### Calculated band gap, effective hole mass and effective electron mass of crystals of four elements

The band gap, effective hole mass and effective electron mass given here for 13 crystals of four elements are calculated values (rSCAN, GPAW). All crystal structures were relaxed beforehand with PBEsol. Values of the mean atomic mass were obtained from the formula, not from the calculations.

| crystal | structure | band gap (eV) | mean atomic mass (u) | hole mass (mₑ) | electron mass (mₑ) |
|---|---|---|---|---|---|
| LiTa2HO6 | R3 | 4.00 | 47 | 2.20 | 1.522 |
| YAl4BN6 | P3m1 | 2.28 | 24 | 0.97 | 0.386 |
| Al4TeSeS2 | Pm | 1.90 | 47 | 0.96 | 0.503 |
| SrCaPI | Pmm2 | 1.07 | 71 | 0.96 | 0.355 |
| AlGa2BN4 | P-42m | 3.52 | 29 | 0.61 | 0.298 |
| BeCdSeS | P3m1 | 2.40 | 58 | 0.51 | 0.215 |
| HfTiPb2O6 | Fm-3m | 2.76 | 74 | 0.47 | 0.840 |
| AlBPN | P3m1 | 1.56 | 21 | 0.37 | 0.423 |
| K2CuAsCl6 | Fm-3m | 0.61 | 43 | 0.35 | 0.353 |
| Al2GaP2N | I-4m2 | 0.80 | 33 | 0.33 | 0.165 |
| MgZnCd2Te4 | P3m1 | 1.52 | 103 | 0.30 | 0.137 |
| MgZnCd2Te4 | Pmm2 | 1.72 | 103 | 0.28 | 0.128 |
| AlBSbAs | R3m | 0.91 | 59 | 0.22 | 0.329 |

A larger effective electron mass is mostly accompanied by a larger effective hole mass in this table. Compared with SrCaPI, HfTiPb2O6 has a larger effective electron mass (0.840 mₑ against 0.355 mₑ) and nevertheless a smaller effective hole mass (0.47 mₑ against 0.96 mₑ).